## Mean nearest-neighbour distance, formation energy, density and maximum atomic spin moment for a set of crystals that contain palladium

Listed here are mean nearest-neighbour distance, formation energy, density and maximum atomic spin moment for 9 crystals that contain palladium. They were obtained from calculations with GPAW at the PBEsol level.

```
crystal,mean nearest-neighbour distance (Å),formation energy (eV/atom),density (g/cm³),max. spin moment of an atom (μB)
FeCoCuPd (Pmmm),2.5246,0.0573,9.7,2.885
Fe2PdPt (I4/mmm),2.6542,-0.1265,12.8,2.855
Fe4CoPd (Pm),2.4300,0.0562,9.0,2.682
Fe2CoPd (Pmmm),2.5010,0.0362,9.4,2.738
CoNiPd2 (Cm),2.5270,0.0485,10.8,1.935
Ni2PdPt (Pmmm),2.5968,-0.0258,13.6,0.774
FeNiPd2 (P4/mmm),2.6234,-0.0585,10.5,3.105
MnPd (WC type),2.6715,0.1179,9.2,3.611
MnFePd6 (Fm-3m),2.7174,-0.1372,11.0,3.682
```

The highest formation energy in the table belongs to MnPd (0.1179 eV/atom), the lowest to MnFePd6 (-0.1372 eV/atom). There is a tendency for the density to be lower in crystals whose formation energy is higher, with some exceptions. A counterexample is Ni2PdPt against MnFePd6: its formation energy is higher (-0.0258 eV/atom against -0.1372 eV/atom), but its density of 13.6 g/cm³ is higher than the 11.0 g/cm³ of MnFePd6. Splitting the table by whether the crystals contain cobalt gives mean formation energies of 0.0495 eV/atom for those 4 crystals and -0.0460 eV/atom for the others.